A table of density and volume per atom for crystals of space group I4/mmm

We calculated the density and volume per atom of 9 crystals of space group I4/mmm with PET-OMat-S, using UPET, and list them in the table. The mean atomic mass listed here follows from the formula and is not an outcome of the calculations.

```json
[
  {"crystal": "Nb2CrN3", "density (g/cm³)": 7.402, "volume per atom (Å³)": 10.46, "mean atomic mass (u)": 46.6},
  {"crystal": "Al2Ni5Pt", "density (g/cm³)": 9.401, "volume per atom (Å³)": 11.98, "mean atomic mass (u)": 67.8},
  {"crystal": "Co2Pd", "density (g/cm³)": 9.969, "volume per atom (Å³)": 12.45, "mean atomic mass (u)": 74.8},
  {"crystal": "Al3W2", "density (g/cm³)": 9.561, "volume per atom (Å³)": 15.58, "mean atomic mass (u)": 89.7},
  {"crystal": "Al2Ga", "density (g/cm³)": 4.018, "volume per atom (Å³)": 17.04, "mean atomic mass (u)": 41.2},
  {"crystal": "LaMn4In8", "density (g/cm³)": 8.450, "volume per atom (Å³)": 19.31, "mean atomic mass (u)": 98.2},
  {"crystal": "PrAg2Si2", "density (g/cm³)": 7.037, "volume per atom (Å³)": 19.48, "mean atomic mass (u)": 82.6},
  {"crystal": "Sn4PbSe5", "density (g/cm³)": 6.326, "volume per atom (Å³)": 28.27, "mean atomic mass (u)": 107.7},
  {"crystal": "Ca", "density (g/cm³)": 1.582, "volume per atom (Å³)": 42.06, "mean atomic mass (u)": 40.1}
]
```

The volume per atom and the density largely run against each other: a larger volume per atom usually comes with a lower density. Al3W2 and Nb2CrN3 provide a counterexample. The volume per atom of Al3W2 is larger (15.58 Å³ against 10.46 Å³), but the density of Al3W2 is higher (9.561 g/cm³ against 7.402 g/cm³).

Comparing Al3W2 with Nb2CrN3, the larger volume per atom of Al3W2 would by itself lower its density, but its atoms are heavier on average, at 89.7 u against 46.6 u. As density is the mean atomic mass over the volume per atom, this difference in mass is what makes Al3W2 the denser of the two. Of the crystals in the table, Ca has the largest volume per atom, at 42.06 Å³, while Nb2CrN3 has the smallest, at 10.46 Å³.